### Volume per atom, bulk modulus and Young's modulus of crystals with the antifluorite structure

The table below gives the volume per atom, bulk modulus and Young's modulus of 11 crystals with the antifluorite structure. All values were obtained from r2SCAN calculations carried out in VASP 6.6.1.

| crystal | volume per atom (Å³) | bulk modulus (GPa) | Young's modulus (GPa) |
|---|---|---|---|
| Rh2P | 14.0 | 245.1 | 244 |
| Rh2As | 15.4 | 210.6 | 207 |
| Rh2Sb | 18.0 | 176.8 | 154 |
| Al2Pd | 17.1 | 121.4 | 104 |
| Ga2Pd | 17.3 | 111.2 | 47 |
| In2Pt | 22.0 | 107.8 | 86 |
| Cu2Se | 16.1 | 92.9 | 15 |
| In2Pd | 21.9 | 89.6 | 74 |
| Mg2Cu | 20.2 | 49.3 | 37 |
| Sr2Si | 37.0 | 31.0 | 49 |
| K2S | 33.9 | 20.1 | 25 |

Crystals with a higher Young's modulus generally have a higher bulk modulus as well. The comparison of Sr2Si with Cu2Se runs counter to this trend. Although Sr2Si has the higher Young's modulus of the two (49 GPa against 15 GPa), its bulk modulus is lower (31.0 GPa against 92.9 GPa).